# Table of densities of states near the Fermi level for crystals that contain vanadium

For 13 crystals that contain vanadium, the densities of states near the Fermi level given here come from SCAN calculations run in VASP. The crystal structures were relaxed beforehand with r2SCAN. Unlike the other columns, the mean atomic mass follows directly from the formula. Whether all of these crystals can be made is beyond what such calculations show. A few exist only as computed structures.

| crystal | DOS within 0.2 eV of the Fermi level (states/eV per atom) | mean atomic mass (u) |
|---|---|---|
| TiVO4 (I-4m2) | 0.5 | 27.13 |
| Ti3VWC5 (R3m) | 0.3 | 43.84 |
| V3GeN (Cmcm) | 0.7 | 47.89 |
| V3Ni (Pm-3n) | 1.3 | 52.88 |
| V2Co (I4/mcm) | 1.1 | 53.61 |
| VNi2 (Immm) | 0.8 | 56.11 |
| HfNb2VN4 (Pmm2) | 0.4 | 58.91 |
| V3Pd (Pm-3n) | 1.5 | 64.81 |
| TaVN2 (Imm2) | 0.1 | 64.98 |
| Zr2Ta2VN5 (P-6m2) | 0.4 | 66.53 |
| TaNb2VC2 (Cm) | 0.3 | 73.62 |
| Ba2VBiN4 (P4mm) | 0.2 | 73.83 |
| HfV2 (cubic Laves) | 2.2 | 93.46 |

The density of states near the Fermi level ranges from 0.1 states/eV per atom for TaVN2 to 2.2 states/eV per atom for HfV2. In this set, densities of states near the Fermi level and mean atomic masses vary without any clear connection. Averaged over the 5 crystals that contain nitrogen, the density of states near the Fermi level is 0.4 states/eV per atom, compared with 1.0 states/eV per atom for the rest.